### Defect formation energy and density of states near the Fermi level of point defects in crystals that contain copper

Defect formation energy and density of states near the Fermi level were calculated for 20 point defects in crystals that contain copper with PBE in VASP and are collected below.

| crystal | crystal structure | defect | defect formation energy (eV) | DOS within 0.4 eV of the Fermi level (states/eV per atom) |
|---|---|---|---|---|
| Al6Cu | C2/m | O interstitial, cell of 29 atoms | −3.382 | 0.365 |
| Al3Cu2 | P-3m1 | O interstitial, cell of 31 atoms | −2.492 | 0.255 |
| Cu2NF | P-4m2 | N vacancy, cell of 31 atoms | −1.560 | 0.380 |
| CoNiCu4 | R-3m | Ni-on-Co antisite, cell of 24 atoms | −0.696 | 0.985 |
| CuSnPF | P4/mmm | Cu vacancy, cell of 31 atoms | −0.242 | 0.173 |
| TiAl4Cu | I-4m2 | N interstitial, cell of 25 atoms | −0.180 | 0.460 |
| Fe2Ni2CuAu | Pm | Cu-on-Ni antisite (next to 2 Au, 1 Cu, 3 Fe and 6 Ni), cell of 36 atoms | 0.192 | 0.879 |
| Cu2AuSn | Amm2 | Sn vacancy (site 2 of 2), cell of 31 atoms | 0.486 | 0.341 |
| BaGa4Cu3 | P4/mmm | Cu vacancy (8-fold site), cell of 31 atoms | 0.723 | 0.460 |
| Cu2Sb | P4/nmm | Cu-on-Sb antisite, cell of 24 atoms | 0.886 | 0.334 |
| Al2Cu | CdI2 type | Al vacancy, cell of 26 atoms | 1.052 | 0.310 |
| Zr2CuOs | P4/mmm | Zr-on-Cu antisite, cell of 32 atoms | 1.475 | 0.830 |
| NaCuAs | P6_3/mmc | Cu-on-Na antisite, cell of 24 atoms | 1.565 | 0.535 |
| CoNiCu | P3m1 | Ni vacancy, cell of 26 atoms | 1.576 | 1.118 |
| NiCu5Sn2 | Pmm2 | Sn vacancy (site 1 of 2), cell of 31 atoms | 1.690 | 0.398 |
| MgZrCu2C2 | P4/mmm | Cu vacancy, cell of 23 atoms | 1.746 | 0.476 |
| AlCu3 | Fm-3m | Al vacancy, cell of 31 atoms | 1.761 | 0.279 |
| ZrHfCu2Si4 | P4mm | Si vacancy (site 3 of 3), cell of 31 atoms | 2.216 | 0.393 |
| LuCu5 | F-43m | Cu-on-Lu antisite, cell of 24 atoms | 2.354 | 0.434 |
| Hf2CuSb3 | P-4m2 | Sb vacancy (8-fold site), cell of 23 atoms | 3.028 | 0.582 |

In this set, density of states near the Fermi level does not follow defect formation energy in any clear way. Pair the Cu-on-Na antisite in NaCuAs/the Ni vacancy in CoNiCu. Defect formation energy: 1.565 eV/1.576 eV, nearly equal. Density of states near the Fermi level: 0.535 states/eV per atom/1.118 states/eV per atom, clearly apart. Crystals that contain nickel: 4, mean density of states near the Fermi level 0.845 states/eV per atom. All others: mean 0.413 states/eV per atom. The highest density of states near the Fermi level belongs to the Ni vacancy in CoNiCu (1.118 states/eV per atom) and the lowest to the Cu vacancy in CuSnPF (0.173 states/eV per atom). Defect energies: neutral defects, atoms exchanged with the pure elements.